### Crystals of space group P3m1 that contain selenium: density, formation energy and lattice parameter a

Below are density, formation energy and lattice parameter a for 10 crystals of space group P3m1 that contain selenium. All values come from PBE+D3(BJ) calculations run in VASP.

```
crystal      density (g/cm³)  formation energy (eV/atom)   a (Å)
MoSnTeSe3              6.821                     -0.2902  3.3212
Pt2SeS3                8.180                     -0.4127  3.5951
Ge5Se9S                5.569                     -0.1653  3.5783
NbSn2Te3Se3            6.727                     -0.2992  3.7858
Sc2TeSe                5.150                     -1.2698  3.8638
HfTeSe                 8.052                     -1.0705  3.7927
TiSn4SeS9              4.482                     -0.6635  3.6265
Bi5AsTe5Se4            7.669                     -0.2438  4.2212
WMoSeS3                7.025                     -0.8888  3.1809
Nb2Mo2TeSe7            6.990                     -0.7003  3.3768
```

Knowing the lattice parameter a of a crystal in this table says little about its formation energy. The lattice parameter a ranges from 3.1809 Å for WMoSeS3 to 4.2212 Å for Bi5AsTe5Se4.

Whether every crystal listed here can actually be made is not settled by these calculations. Some of them are known only on paper.